The change in volume per atom, maximum atomic spin moment and distance to the site's neighbours shown here for 6 point defects in crystals that contain germanium were obtained by calculation, with PBEsol as the method and GPAW as the program.

```
crystal,crystal structure,defect,change in volume (%),max. spin moment of an atom (μB),mean distance to neighbours (Å)
SiGe,R3m,"25% Mn, +2.4% biaxial strain in the (0001) plane",-2.6,2.94,2.39
VGe3,Pm-3n,8.33% Si,-1.4,1.28,2.88
GeSnO4,P-42_1m,12.5% V,-1.2,0.94,1.94
SiGeS4,I-4,"P-doped, cell of 30 atoms",-0.7,0.28,2.29
Si2GeN4,P2_1/m,"C-doped, cell of 28 atoms",1.2,0.23,1.85
Si5GeN8,Pm,6.25% C,1.3,0.23,1.82
```

The change in volume per atom and the maximum atomic spin moment tend to run against each other. Where the change in volume per atom is larger, the maximum atomic spin moment is mostly smaller.